### Calculated lattice parameter a and formation energy of crystals of space group P4/nmm that contain bismuth

Listed below are lattice parameter a and formation energy for 11 crystals of space group P4/nmm that contain bismuth. None of the values is measured, since all come from MACE-MPA-0 calculations in MACE.

| crystal | a (Å) | formation energy (eV/atom) |
|---|---|---|
| BaNaZrBiO6 | 5.969 | -2.31 |
| InBi | 5.008 | -0.01 |
| Lu2BiAs | 4.920 | -0.69 |
| Lu2BiP | 4.780 | -0.84 |
| ThBiSe | 4.382 | -1.11 |
| LaBiTe2O | 4.333 | -1.64 |
| ZrInCuBi | 4.193 | -0.10 |
| Bi2Se2O | 4.082 | -0.73 |
| CuBiSeO | 3.963 | -0.74 |
| Bi4TeSO4 | 3.932 | -1.06 |
| KTiBiO4 | 3.901 | -2.26 |

At 5.969 Å, the lattice parameter a of BaNaZrBiO6 is the largest in the set. At 3.901 Å, that of KTiBiO4 is the smallest. The table shows no clear relation between the lattice parameter a and the formation energy. The lattice parameter a is almost identical for Bi4TeSO4 (3.932 Å) and KTiBiO4 (3.901 Å). The formation energy, by contrast, is -1.06 eV/atom for Bi4TeSO4 and -2.26 eV/atom for KTiBiO4.